Computed maximum gap near the Fermi level and defect formation energy across point defects in crystals that contain zinc

The table below lists the maximum gap near the Fermi level and defect formation energy of 11 point defects in crystals that contain zinc, all calculated with r2SCAN in GPAW.

| crystal | crystal structure | defect | max. gap near the Fermi level (eV) | defect formation energy (eV) |
|---|---|---|---|---|
| ZnBeSe2 | R3m | Zn vacancy, cell of 27 atoms | 2.9 | 3.5 |
| MgZnO2 | R-3m | Zn-on-Mg antisite, cell of 28 atoms | 3.0 | 2.9 |
| Zn6TeSe3S2 | P3m1 | S-on-Se antisite (site 1 of 3), cell of 36 atoms | 0.8 | -0.2 |
| ZnCd2HgTe4 | P3m1 | Hg-on-Cd antisite (site 2 of 2), cell of 32 atoms | 0.6 | 0.7 |
| ZnGeN2 | R3m | N vacancy (next to 3 Ge and 1 Zn), cell of 27 atoms | 0.8 | 2.8 |
| MgZnSe2 | R-3m | Zn vacancy, cell of 27 atoms | 1.3 | 2.5 |
| ZnCd3Se4 | P-43m | Zn interstitial, cell of 33 atoms | 0.9 | 2.1 |
| ZnHgS2 | P3m1 | Hg-on-Zn antisite, cell of 36 atoms | 0.8 | 1.4 |
| Zn2Cd2SeS3 | P3m1 | Cd-on-Zn antisite (next to 4 S), cell of 32 atoms | 1.7 | 0.2 |
| Zn2BeS3 | P3m1 | Be interstitial, cell of 25 atoms | 1.5 | 3.8 |
| Zn3BeS4 | R3m | Zn-on-Be antisite, cell of 32 atoms | 3.2 | 0.2 |

The maximum gap near the Fermi level spans from 0.6 eV for the Hg-on-Cd antisite in ZnCd2HgTe4 up to 3.2 eV for the Zn-on-Be antisite in Zn3BeS4. There is no obvious connection between the defect formation energy and the maximum gap near the Fermi level across these crystals. For the 3 crystals that contain beryllium, the mean maximum gap near the Fermi level is 2.5 eV. The rest of the table averages 1.2 eV. The defect energies are for neutral defects, with atoms exchanged with the pure elements.